Below are calculated values of the effective hole mass, effective electron mass and density for 7 crystals that contain silicon, obtained with revPBE in SIESTA 5.4.2. Unlike the other columns, the mean atomic mass comes straight from the chemical formula and was not calculated.

| crystal | structure | hole mass (mₑ) | electron mass (mₑ) | density (g/cm³) | mean atomic mass (u) |
|---|---|---|---|---|---|
| Hf3SiO8 | Immm | 1.78 | 0.723 | 8.170 | 58 |
| CdSi2PbO7 | C2 | 1.90 | 0.351 | 5.485 | 44 |
| Si3SnO8 | P2/m | 1.48 | 0.385 | 4.915 | 28 |
| Si3SnO8 | R3m | 2.04 | 1.198 | 2.258 | 28 |
| MgZnSi2O6 | Cm | 3.40 | 0.334 | 4.014 | 24 |
| SiC | zinc blende | 0.50 | 0.297 | 3.112 | 20 |
| Si2CO6 | C2 | 2.83 | 0.589 | 2.844 | 18 |

On the whole, crystals with a higher density also tend to have a higher mean atomic mass, although the trend is not without exceptions. A counterexample is SiC, whose density (3.112 g/cm³) is higher than that of Si3SnO8 (R3m) (2.258 g/cm³) but whose mean atomic mass (20 u) is lower than the value for Si3SnO8 (R3m) (28 u).

The lower density of Si3SnO8 (R3m) compared with SiC comes from its larger volume per atom, 20.285 Å³ against 10.697 Å³. Since density is mean atomic mass over volume per atom, this more than makes up for the heavier atoms of Si3SnO8 (R3m). At one end of the range sits Hf3SiO8, whose density is 8.170 g/cm³, and at the other end sits Si3SnO8 (R3m), with 2.258 g/cm³.